**Elastic constant C13, transverse speed of sound, formation energy and bulk modulus for crystals of four elements**

Calculations with PBEsol in the unnamed code gave the elastic constant C13, transverse speed of sound, formation energy and bulk modulus shown here. The set covers 10 crystals of four elements.

| crystal | C13 (GPa) | transverse speed of sound (km/s) | formation energy (eV/atom) | bulk modulus (GPa) |
|---|---|---|---|---|
| AlRhRuW (P4mm) | 214.7 | 3.3 | −0.47 | 262.85 |
| Hf2CoCuGe2 (R3m) | 93.2 | 2.8 | −0.58 | 149.10 |
| MgCd5SeS5 (P31m) | 43.2 | 1.9 | −0.75 | 58.59 |
| MgAg2SnS4 (I-42m) | 54.3 | 1.9 | −0.55 | 60.66 |
| SnPbSeS (R3m) | 44.5 | 2.1 | −0.50 | 57.15 |
| ZnAu2GeTe4 (I-4) | 47.0 | 1.6 | −0.09 | 54.87 |
| MgGeAsN (P3m1) | 26.7 | 2.8 | −0.36 | 70.94 |
| Ti3Ta3SiGe2 (P-62m) | 140.4 | 3.0 | −0.59 | 185.56 |
| TiNbAl2Ru4 (R-3m) | 164.9 | 3.5 | −0.70 | 237.84 |
| Mg3Zn2CdSe6 (P31m) | 36.6 | 2.0 | −0.92 | 53.19 |

Top of the range in bulk modulus: AlRhRuW, 262.85 GPa. Bottom: Mg3Zn2CdSe6, 53.19 GPa. In most cases, where the transverse speed of sound is higher, the bulk modulus is higher. SnPbSeS goes against this. Its transverse speed of sound is higher than that of MgAg2SnS4 (2.1 km/s against 1.9 km/s). Yet its bulk modulus is lower (57.15 GPa against 60.66 GPa). Split the table by whether the crystals contain magnesium. The 4 that do have a mean bulk modulus of 60.84 GPa. The others have 157.90 GPa.

Calculations like these do not tell whether a crystal can actually be made. Several of the crystals here exist only on paper.